# Table of gap between filled and empty levels and defect formation energy for point defects in crystals that contain silicon

Here are 11 point defects in crystals that contain silicon. The columns show gap between filled and empty levels and defect formation energy. These are calculated values. The method is PBE, and the program is VASP.

```
crystal  crystal structure                                                                                       defect  gap between filled and empty levels (eV)  defect formation energy (eV)
GeSiC2               P-4m2                                                          Ge-on-Si antisite, cell of 32 atoms                                     1.539                         1.265
Si13Ge3                 Pm                                          Ge-on-Si antisite (site 12 of 13), cell of 32 atoms                                     0.570                        -0.044
Si3Sn                 P3m1                                                          Si-on-Sn antisite, cell of 36 atoms                                     0.115                        -0.694
Si5Ge                I-4m2                                                   Si vacancy (site 2 of 3), cell of 29 atoms                                     0.000                         3.752
SiGe                  Imm2  Si vacancy (next to 2 Ge and 2 Si), −1% biaxial strain in the (001) plane, cell of 31 atoms                                     0.000                         2.011
Si4Ge                  R3m                                                   Ge vacancy (site 2 of 2), cell of 29 atoms                                     0.000                         3.412
Si5Ge7                  Cm                                                             H interstitial, cell of 25 atoms                                     0.000                         1.368
Si2Ge                   Cm                                                   Ge vacancy (site 4 of 4), cell of 35 atoms                                     0.000                         3.283
Si7Ge5                P3m1                                                   Si vacancy (site 4 of 7), cell of 47 atoms                                     0.000                         3.002
ZnSiN2                 R3m                                                            Li interstitial, cell of 29 atoms                                     0.000                         0.531
Si9Ge5                  C2                                                   Ge vacancy (site 2 of 3), cell of 27 atoms                                     0.000                         3.623
```

The Si vacancy in Si5Ge has the highest defect formation energy in the table, at 3.752 eV. The Si-on-Sn antisite in Si3Sn has the lowest, at -0.694 eV. Compare the gap between filled and empty levels with the defect formation energy. Crystals with a larger gap between filled and empty levels mostly have a lower defect formation energy. This is a tendency, not a rule. The Ge-on-Si antisite in GeSiC2 and the Si-on-Sn antisite in Si3Sn break this trend. The Ge-on-Si antisite in GeSiC2 has the larger gap between filled and empty levels of the two, 1.539 eV against 0.115 eV. Yet its defect formation energy is higher: 1.265 eV against -0.694 eV. Each defect is neutral. The energies assume that atoms go to or come from the pure elements.